This table collects the density of states near the Fermi level, degree of spin polarisation near the Fermi level and net spin moment per atom of 8 crystals of space group P4mm that contain ruthenium. The values come from PBE calculations carried out in Quantum ESPRESSO.

```
crystal     DOS within 0.2 eV of the Fermi level (states/eV per atom)  degree of spin polarisation (%)  net moment per atom (μB)
Al2CuPtRu2                                                      0.587                             1.67                       0.2
MnNi3Pt3Ru                                                      1.202                            14.48                       1.0
Al2AgPtRu2                                                      0.478                            11.41                       0.3
TiTaCoRu                                                        0.723                            24.43                       0.4
Al3CoPtRu                                                       0.339                             6.85                       0.0
MnCoPtRu                                                        1.097                            15.70                       1.2
Al2CoPtRu2                                                      0.740                            17.73                       0.4
AlCoRuSn                                                        0.384                             0.89                       0.1
```

A higher density of states near the Fermi level generally goes with a larger net spin moment per atom. Compare Al2CuPtRu2 and Al2AgPtRu2. The density of states near the Fermi level is higher for Al2CuPtRu2 (0.587 states/eV per atom) than for Al2AgPtRu2 (0.478 states/eV per atom), while the net spin moment per atom is smaller for Al2CuPtRu2 (0.2 μB) than for Al2AgPtRu2 (0.3 μB).

No crystal in the table exceeds the density of states near the Fermi level of MnNi3Pt3Ru, which is 1.202 states/eV per atom. None falls below that of Al3CoPtRu, which is 0.339 states/eV per atom. Averaged over the 5 crystals that contain aluminium, the density of states near the Fermi level is 0.506 states/eV per atom. The remaining crystals average 1.007 states/eV per atom.